The table below lists the mean nearest-neighbour distance, layer spacing and energy above the bulk of 13 sheets that contain indium, as calculated with SevenNet-0+D3(BJ) in SevenNet.

```
crystal         form  mean nearest-neighbour distance (Å)  layer spacing (Å)  energy above the bulk (J/m²)
GaInTe2     2 layers                                 2.70             8.5220                           0.3
GaInTeSe    2 layers                                 2.63             8.1039                           0.4
In3Se2S     2 layers                                 2.60             8.3673                           0.3
GaIn3Se4    2 layers                                 2.59             8.3567                           0.3
Ga5InTe6    2 layers                                 2.58             7.6515                           0.3
GaInSe2     4 layers                                 2.57             8.2928                           0.3
NbInP2Br2   2 layers                                 2.53             6.0857                           0.3
GaInSeS     2 layers                                 2.51             8.0302                           0.3
GaIn3Se2S2  2 layers                                 2.50             8.2611                           0.3
Ga3InSe4    2 layers                                 2.49             8.2058                           0.3
GaInS2      4 layers                                 2.44             7.7987                           0.3
Ga3InSe2S2  2 layers                                 2.41             8.0903                           0.3
In2Cd2O5    2 layers                                 2.25            12.4582                           0.4
```

Comparing the mean nearest-neighbour distance with the layer spacing across the table reveals no evident trend. The mean nearest-neighbour distance ranges from 2.25 Å for In2Cd2O5 to 2.70 Å for GaInTe2.